# A table of substitution energy, change in volume per atom and distance to the site's neighbours for zinc-doped crystals

Using MACE with MACE-MPA-0, the substitution energy, change in volume per atom and distance to the site's neighbours were calculated for 15 zinc-doped crystals, and the table below gives the values.

| crystal | crystal structure | defect | substitution energy (eV) | change in volume (%) | mean distance to neighbours (Å) |
|---|---|---|---|---|---|
| AgInTe2 | R-3m | Zn-doped, cell of 28 atoms | 0.435 | -1.5 | 2.9414 |
| GaInSbAs | Pmm2 | Zn-doped, cell of 32 atoms | 0.080 | -0.4 | 2.5927 |
| Sc2Al | P6_3/mmc | Zn-doped, cell of 36 atoms | 0.368 | -0.3 | 3.0763 |
| TiPt3 | Cu3Au type | Zn-doped, cell of 32 atoms | 0.681 | -0.2 | 2.7738 |
| TiTaAl4 | Amm2 | Zn-doped, cell of 36 atoms | 0.310 | -0.2 | 2.8310 |
| Al3GaSbAs2P | Pm | Zn-doped, cell of 32 atoms | 0.346 | 0.2 | 2.5098 |
| CuAu3 | Cu3Au type | Zn-doped, cell of 32 atoms | -0.449 | 0.3 | 2.8842 |
| Pd2Si | P-62m | Zn-doped, cell of 27 atoms | 1.089 | 0.6 | 2.5645 |
| Ni7Cu | Fm-3m | Zn-doped, cell of 32 atoms | -0.414 | 0.6 | 2.5278 |
| AlCuO2 | P6_3/mmc | Zn-doped, cell of 32 atoms | -0.129 | 0.6 | 1.8768 |
| V3Co2NiSi3 | P3m1 | Zn-doped, cell of 36 atoms | 1.568 | 0.9 | 2.4793 |
| KMgF3 | cubic perovskite | Zn-doped, cell of 35 atoms | 3.637 | 0.9 | 2.0672 |
| GaInO3 | C2/m | Zn-doped, cell of 30 atoms | 2.120 | 1.1 | 1.9797 |
| InAlN2 | Cm | Zn-doped, cell of 36 atoms | 3.236 | 1.1 | 2.0842 |
| HfMnBe24 | C2/m | Zn-doped, cell of 26 atoms | 0.498 | 2.8 | 2.4489 |

A tendency can be seen for the distance to the site's neighbours to be smaller in crystals whose change in volume per atom is larger. Zn-doped HfMnBe24 and Zn-doped AlCuO2 run against this tendency: the change in volume per atom of Zn-doped HfMnBe24 is larger (2.8 % against 0.6 %), yet its distance to the site's neighbours is larger (2.4489 Å against 1.8768 Å). With 2.8 %, Zn-doped HfMnBe24 shows the largest change in volume per atom of the set, whereas Zn-doped AgInTe2, at -1.5 %, shows the smallest change in volume per atom. Here the defects carry no charge, and their energies are taken with the pure elements as the source and sink of atoms.